Band gap, lattice parameter a and lattice parameter b in a set of crystals of space group Pmm2 that contain phosphorus

Below are band gap, lattice parameter a and lattice parameter b for 6 crystals of space group Pmm2 that contain phosphorus. They come from calculations with TPSS, carried out in VASP 6.6.1. The mean atomic mass is not a calculated result. It follows directly from the formula.

```
crystal  mean atomic mass (u)  band gap (eV)   a (Å)  b (Å)
BaPbPI                 125.60            0.2  4.3955  5.250
BaPbPBr                113.85            0.3  4.3359  5.252
InBAsP                  57.88            0.0  3.4521  3.787
AlInAsP                 61.92            1.1  4.0897  4.123
GaInAsP                 72.61            0.3  4.0885  4.118
AlGaSbP                 62.36            0.3  4.1283  4.119
```

- In most pairs of crystals, the one with the larger lattice parameter a also has the larger lattice parameter b.
- For BaPbPI and BaPbPBr the order is different: BaPbPI has the larger lattice parameter a (4.3955 Å versus 4.3359 Å), while its lattice parameter b (5.250 Å) is smaller than that of BaPbPBr (5.252 Å).
- BaPbPI has the largest lattice parameter a here, at 4.3955 Å, and InBAsP the smallest, at 3.4521 Å.